The densities of states near the Fermi level of 15 crystals that contain bromine were calculated with LDA in GPAW 26.7.0, and the results are collected in the following table. All values refer to crystal structures that had been relaxed with PBE+D3(BJ) in an earlier step. The mean atomic mass listed in the table is obtained from the formula and does not depend on the calculations.

```
crystal	structure	mean atomic mass (u)	DOS within 0.2 eV of the Fermi level (states/eV per atom)
WBiBr	P-6m2	157.6	0.846
Hg2PBr	R3m	128.0	0.139
PtPBr	P3m1	102.0	0.132
NbSbBr	P3m1	98.2	0.663
GaAuBr4	Cmmm	97.7	0.206
Sc2Bi2As3Br3	C2/m	97.2	0.156
Sb4As3Br3	C2/m	95.2	0.159
GaSbBr	P-3m1	90.5	0.405
NbAsBr	P3m1	82.6	0.717
TiBr3	R-3	71.9	0.724
MoPBr	R3m	68.9	0.183
Y2C2IBr	Cm	68.1	0.287
YCBr	C2/m	60.3	0.273
TiPBr	Pmmn	52.9	0.218
ScCuBr2F2	P4mm	51.1	0.152
```

No crystal in the table exceeds the density of states near the Fermi level of WBiBr (0.846 states/eV per atom), and none falls below that of PtPBr (0.132 states/eV per atom). No clear relation between mean atomic mass and density of states near the Fermi level is apparent in this table. Separating the 4 crystals that contain phosphorus from the others gives mean densities of states near the Fermi level of 0.168 states/eV per atom and 0.417 states/eV per atom, respectively.